Crystals of space group I4/mmm that contain oxygen compared by band gaps

Here we compare band gaps for 8 crystals of space group I4/mmm that contain oxygen. The values come from calculations with WC, run in SIESTA 5.4.2. All structures come from an earlier relaxation with PBE. One column is different. The mean atomic mass comes from the formula, not from the calculations.

\begin{tabular}{lrr}
\hline
crystal & mean atomic mass (u) & band gap (eV) \\
\hline
Hg2MoO4 & 80.2 & 0.00 \\
TiHg2O4 & 73.3 & 0.00 \\
CrHg2O4 & 73.9 & 0.00 \\
Zr3Ti2O10 & 35.3 & 1.39 \\
SrLi2Nb2O7 & 33.3 & 1.44 \\
Li2Nb2PbO7 & 43.2 & 1.45 \\
Li2Nb2CdO7 & 35.3 & 1.55 \\
Ca4ZnO5 & 30.6 & 2.51 \\
\hline
\end{tabular}

Group the crystals by whether they contain mercury. There are 3 that do, with a mean band gap of 0.00 eV. The others have a mean of 1.67 eV. Look at band gap and mean atomic mass side by side. A larger band gap usually comes with a lower mean atomic mass. Take Li2Nb2PbO7 and Zr3Ti2O10. Li2Nb2PbO7 has the larger band gap, 1.45 eV against 1.39 eV. But its mean atomic mass is higher, 43.2 u against 35.3 u.